Using r2SCAN+rVV10 in VASP 6.6.1, we calculated the volume per atom, density and band gap of 7 crystals of three elements, and the results are listed below.

```
crystal   structure  volume per atom (Å³)  density (g/cm³)  band gap (eV)
GePbC         P-3m1                20.153             8.02          0.000
Hg5TeSe4      I-4m2                30.338             7.92          0.000
Ni7PtSi8         Cm                12.258             7.03          0.000
Sn2Te3Se       P3m1                30.518             6.34          0.000
MgGa2O4      I4/mmm                10.334             5.23          0.000
BeSnAs2       I-42d                22.082             5.22          0.950
LiAgCl2        R-3m                18.730             4.12          3.060
```

There is a general tendency for the density to be lower in crystals whose band gap is larger. Of all entries, GePbC has the highest density at 8.02 g/cm³, and LiAgCl2 has the lowest density at 4.12 g/cm³.